## Calculated density and lattice parameter a for crystals with the fluorite structure

The values of density and lattice parameter a shown here for 9 crystals with the fluorite structure were obtained from calculations with PET-OMat-S, run in UPET. The mean atomic mass is not a result of the calculations, but follows directly from the chemical formula.

| crystal | density (g/cm³) | a (Å) | mean atomic mass (u) |
|---|---|---|---|
| BeF2 | 3.3 | 4.57 | 16 |
| MgO2 | 2.9 | 5.03 | 19 |
| CaF2 | 3.1 | 5.52 | 26 |
| CaCl2 | 2.4 | 6.75 | 37 |
| TiCl2 | 3.2 | 6.26 | 40 |
| SnF2 | 5.1 | 5.89 | 52 |
| SrI2 | 4.3 | 8.07 | 114 |
| IrMo2 | 11.7 | 6.02 | 128 |
| NiPt2 | 15.7 | 5.75 | 150 |

There is a general tendency for a higher density to go with a higher mean atomic mass. The tendency does not hold for BeF2 and CaCl2. Although the density of BeF2 is higher (3.3 g/cm³ compared with 2.4 g/cm³), its mean atomic mass of 16 u is lower than the 37 u of CaCl2. It may seem surprising that CaCl2 is less dense than BeF2 while having heavier atoms. The explanation is the volume per atom: 25.58 Å³ for CaCl2 against 7.96 Å³ for BeF2, which more than makes up for the extra mass. The density ranges from 2.4 g/cm³ for CaCl2 to 15.7 g/cm³ for NiPt2.